Gallium-doped crystals: distance to the site's neighbours, change in volume per atom and substitution energy

For 7 gallium-doped crystals we have calculated the distance to the site's neighbours, change in volume per atom and substitution energy with SevenNet-0, using SevenNet 0.13.0, and the results are collected in the following table.

```
crystal    crystal structure                                                                defect  mean distance to neighbours (Å)  change in volume (%)  substitution energy (eV)
C                       Ia-3                                            Ga-doped, cell of 32 atoms                           1.9370                   4.5                       4.6
Si2Ge                  P-3m1  Ga-doped, −1.2% biaxial strain in the (0001) plane, cell of 54 atoms                           2.4187                   0.2                       0.1
SiGe                     R3m  Ga-doped, +0.5% biaxial strain in the (0001) plane, cell of 32 atoms                           2.4299                   0.3                       0.1
Si10GeSn5                 P2                                            Ga-doped, cell of 32 atoms                           2.4688                  −1.3                      −0.3
NiPtSiGe                  Pm                                            Ga-doped, cell of 32 atoms                           2.7241                   0.7                       1.4
TiTaAl2               P4/mmm                                            Ga-doped, cell of 32 atoms                           2.8407                  −0.2                       0.0
Al12CuRu                Amm2                                            Ga-doped, cell of 56 atoms                           2.8910                   0.4                       0.2
```

On the whole, the change in volume per atom is larger where the substitution energy is higher. This is a tendency, not a strict law. The substitution energy spans a range from −0.3 eV for Ga-doped Si10GeSn5 up to 4.6 eV for Ga-doped C. All defects considered here are neutral. Their energies refer to exchange of atoms with the pure elements.